Calculated transverse speed of sound and elastic constant C44 of crystals of two elements

Listed here are 10 crystals of two elements together with their transverse speed of sound and elastic constant C44. The calculations used PBEsol as implemented in SIESTA 5.4.2. Unlike the other columns, the mean atomic mass needs no calculation beyond the formula.

| crystal | structure | transverse speed of sound (km/s) | mean atomic mass (u) | C44 (GPa) |
|---|---|---|---|---|
| CsF | rock salt | 1.6 | 75.95 | 7.2 |
| Na3Bi | P6_3/mmc | 1.8 | 69.49 | 7.9 |
| Si2Pb | P3m1 | 2.4 | 87.79 | 29.6 |
| Si3Pb | P-4m2 | 2.7 | 72.86 | 45.6 |
| KH | rock salt | 2.8 | 20.05 | 10.5 |
| GeSe | rock salt | 2.8 | 75.80 | 26.8 |
| ZnS | rock salt | 3.4 | 48.72 | 54.4 |
| AlNi | R-3m | 3.6 | 42.84 | 77.4 |
| GaN | zinc blende | 4.1 | 41.87 | 146.5 |
| NbP | WC type | 4.2 | 61.94 | 196.8 |

On the whole, elastic constant C44 follows transverse speed of sound: where the transverse speed of sound is higher, the elastic constant C44 tends to be higher. KH and Si2Pb go against this: KH has the higher transverse speed of sound of the two (2.8 km/s against 2.4 km/s), yet its elastic constant C44 is lower, 10.5 GPa against 29.6 GPa. NbP and CsF mark the two ends of the range in elastic constant C44, with 196.8 GPa and 7.2 GPa.